Here 14 crystals that contain aluminium are compared by their formation energy, minimum direct gap, Debye temperature and Young's modulus, each value calculated with PBE as implemented in VASP.

| crystal | structure | formation energy (eV/atom) | minimum direct gap (eV) | elastic Debye temperature (K) | Young's modulus (GPa) |
|---|---|---|---|---|---|
| GaAlSb2 | R3m | −0.1611 | 0.153 | 263.51 | 72 |
| AlIn3N4 | P-43m | −0.2333 | 0.445 | 443.04 | 168 |
| Al3Ga3Sb3As2P | P31m | −0.2679 | 0.169 | 309.81 | 86 |
| AlInAsP | Pmm2 | −0.3766 | 0.884 | 329.31 | 88 |
| Ga3AlAs4 | P-43m | −0.3815 | 0.530 | 337.99 | 100 |
| TaMnAlCo | F-43m | −0.4034 | 0.153 | 487.37 | 309 |
| Al4SbAsP2 | Amm2 | −0.4219 | 0.639 | 402.76 | 99 |
| Al4GaAs4P | R3m | −0.4806 | 1.246 | 390.52 | 104 |
| AlInS3 | R-3 | −0.7642 | 1.454 | 353.93 | 87 |
| ScAl2InN4 | I-4 | −1.0353 | 2.669 | 575.00 | 187 |
| GaAl3N4 | P-43m | −1.1600 | 3.318 | 807.39 | 288 |
| ScAl3N4 | Pm-3m | −1.2416 | 2.093 | 1049.59 | 434 |
| AlN | wurtzite | −1.4130 | 4.026 | 924.81 | 301 |
| HfAl2SnO6 | P4/mmm | −2.4511 | 2.237 | 613.88 | 294 |

As a rule, though not without exceptions, a higher Young's modulus goes together with a higher Debye temperature in this table. Compare TaMnAlCo with GaAl3N4. With 309 GPa against 288 GPa, TaMnAlCo has the higher Young's modulus, and still its Debye temperature is lower: 487.37 K against 807.39 K. Averaged over the 5 crystals that contain nitrogen, the Debye temperature comes to 759.97 K, compared with 387.68 K for the rest.